# Density of states near the Fermi level, lattice parameter a and lattice parameter b across crystals of space group Pnma

Here are 15 crystals of space group Pnma with their density of states near the Fermi level, lattice parameter a and lattice parameter b. The values come from PBE calculations run in GPAW 26.7.0.

```
crystal  DOS within 0.2 eV of the Fermi level (states/eV per atom)  a (Å)  b (Å)
VS                                                            0.95  5.851   3.22
CrP                                                           0.87  5.338   3.07
FeB                                                           0.80  5.443   2.95
FeS                                                           0.71  5.197   3.33
MoAs                                                          0.62  6.044   3.38
MnP                                                           0.52  5.199   3.17
MnB                                                           0.52  5.454   2.99
RhGe                                                          0.49  5.717   3.35
CrAs                                                          0.47  5.669   3.58
TiSi                                                          0.31  6.539   3.65
PdSi                                                          0.29  5.666   3.44
ZrSi                                                          0.27  7.009   3.80
GaAu                                                          0.26  6.180   3.72
PtSi                                                          0.25  5.661   3.64
HfSi                                                          0.22  6.911   3.80
```

On the whole, density of states near the Fermi level goes down as lattice parameter b goes up: where the lattice parameter b is larger, the density of states near the Fermi level tends to be lower. VS and MnB go against this. VS has the larger lattice parameter b of the two (3.22 Å against 2.99 Å), yet its density of states near the Fermi level is higher: 0.95 states/eV per atom against 0.52 states/eV per atom.

The 5 crystals that contain silicon have a mean density of states near the Fermi level of 0.27 states/eV per atom, the others one of 0.62 states/eV per atom. The highest density of states near the Fermi level belongs to VS (0.95 states/eV per atom), the lowest to HfSi (0.22 states/eV per atom). TiSi 0.31 states/eV per atom, ZrSi 0.27 states/eV per atom, HfSi 0.22 states/eV per atom: a step down the group each time, and each time a drop in the density of states near the Fermi level.